Electron affinity, ionisation energy and band gap of films that contain tellurium

Here 12 films that contain tellurium appear with their electron affinity, ionisation energy and band gap, each computed with PBE using PySCF. A relaxation with PBEsol provides the crystal structures used here.

```
crystal         crystal structure                    film  electron affinity (eV)  ionisation energy (eV)  band gap (eV)
Cd2TeS(11-20)                   –  8 Å, Te at the surface                    3.56                     5.6            2.0
KInTe2(101)                I4/mcm                   8.3 Å                    3.08                     4.4            1.3
CdTe(110)             zinc blende                  13.9 Å                    3.86                     5.2            1.3
BaTe3(100)                P-42_1m                  15.8 Å                    3.29                     4.2            0.9
Pb3TeSe2(110)              I4/mmm                  12.5 Å                    3.61                     4.4            0.8
GeTe(11-20)                   R3m                  16.6 Å                    4.03                     4.6            0.6
Ge2SnTe3(010)                  Cm                   4.2 Å                    4.00                     4.5            0.5
SnPbTeS(11-20)                R3m                   6.5 Å                    3.82                     4.2            0.3
BiSbTe(11-20)                P3m1                   6.6 Å                    3.88                     4.2            0.3
IrSbTe(100)                Pca2_1                  16.0 Å                    4.59                     4.9            0.3
InTe(101)                  I4/mcm                   8.1 Å                    4.02                     4.2            0.2
LaSbTe(100)                     –  9 Å, Te at the surface                    4.19                     4.3            0.2
```

CdTe(110) and BiSbTe(11-20) have nearly the same electron affinity (3.86 eV and 3.88 eV) but clearly different band gaps (1.3 eV and 0.3 eV). The electron affinity and the band gap largely move in opposite directions. Compare GeTe(11-20) with SnPbTeS(11-20): GeTe(11-20) has the larger electron affinity (4.03 eV versus 3.82 eV) but the larger band gap (0.6 eV versus 0.3 eV). A further counterexample comes from IrSbTe(100) and InTe(101). The electron affinity of IrSbTe(100) (4.59 eV) exceeds that of InTe(101) (4.02 eV), yet IrSbTe(100) has a band gap of 0.3 eV, which is larger than the 0.2 eV of InTe(101).